## Calculated Young's modulus and Drude plasma energy for elemental crystals

Listed are 7 elemental crystals with their Young's modulus and Drude plasma energy, all calculated with LDA as implemented in VASP.

```json
[
  {"crystal": "Ti (fcc)", "Young's modulus (GPa)": 96, "Drude plasma energy (eV)": 6.39},
  {"crystal": "Ru (hcp)", "Young's modulus (GPa)": 552, "Drude plasma energy (eV)": 9.07},
  {"crystal": "Fe (hcp)", "Young's modulus (GPa)": 527, "Drude plasma energy (eV)": 7.25},
  {"crystal": "Li (fcc)", "Young's modulus (GPa)": 16, "Drude plasma energy (eV)": 6.68},
  {"crystal": "Rh (fcc)", "Young's modulus (GPa)": 466, "Drude plasma energy (eV)": 10.44},
  {"crystal": "Ag (fcc)", "Young's modulus (GPa)": 105, "Drude plasma energy (eV)": 9.37},
  {"crystal": "Ir (fcc)", "Young's modulus (GPa)": 616, "Drude plasma energy (eV)": 10.78}
]
```

The Drude plasma energy ranges from 6.39 eV for Ti to 10.78 eV for Ir. The Young's modulus tends to follow the Drude plasma energy: a higher Drude plasma energy usually comes with a higher Young's modulus. Rh and Ru go against this tendency: Rh has the higher Drude plasma energy (10.44 eV against 9.07 eV), yet its Young's modulus is lower (466 GPa against 552 GPa). The comparison of Ag with Fe gives one more exception. Although Ag has the higher Drude plasma energy of the two, 9.37 eV against 7.25 eV, its Young's modulus of 105 GPa is lower than the 527 GPa found for Fe.